## Calculated change in volume per atom, distance to the site's neighbours and maximum gap near the Fermi level of point defects in crystals that contain sulfur

This table shows the change in volume per atom, distance to the site's neighbours and maximum gap near the Fermi level of 7 point defects in crystals that contain sulfur. None of the values is measured: all were calculated in CP2K with LDA.

| crystal | crystal structure | defect | change in volume (%) | mean distance to neighbours (Å) | max. gap near the Fermi level (eV) |
|---|---|---|---|---|---|
| MoS2 | P6_3/mmc | 6.25% I | 3.8 | 2.786 | 0.32 |
| Ga2SeS | R3m | 25% Cd | 2.2 | 2.483 | 0.29 |
| TiSnS4 | P-3m1 | Bi-doped, −1.2% biaxial strain in the (0001) plane, cell of 24 atoms | 1.2 | 2.936 | 0.26 |
| Mo3SeS5 | Cm | 20% Cl | 0.8 | 2.515 | 0.47 |
| MoSeS | C2/m | Cl-doped, cell of 24 atoms | -0.3 | 2.468 | 0.52 |
| Ga2TeS | P-6m2 | 6.25% Zn, +1.5% biaxial strain in the (0001) plane | -0.7 | 2.532 | 0.31 |
| ZnS | zinc blende | Cu-doped, cell of 32 atoms | -0.8 | 2.245 | 1.86 |

The maximum gap near the Fermi level and the distance to the site's neighbours tend to move in opposite directions: where the maximum gap near the Fermi level is larger, the distance to the site's neighbours is mostly smaller. MoS2 with 6.25% I and Ga2SeS with 25% Cd are one example that goes against this tendency. MoS2 with 6.25% I has the larger maximum gap near the Fermi level (0.32 eV against 0.29 eV), but its distance to the site's neighbours is larger: 2.786 Å against 2.483 Å. Among the crystals in the table, Cu-doped ZnS has the largest maximum gap near the Fermi level (1.86 eV), and Bi-doped TiSnS4 has the smallest maximum gap near the Fermi level (0.26 eV).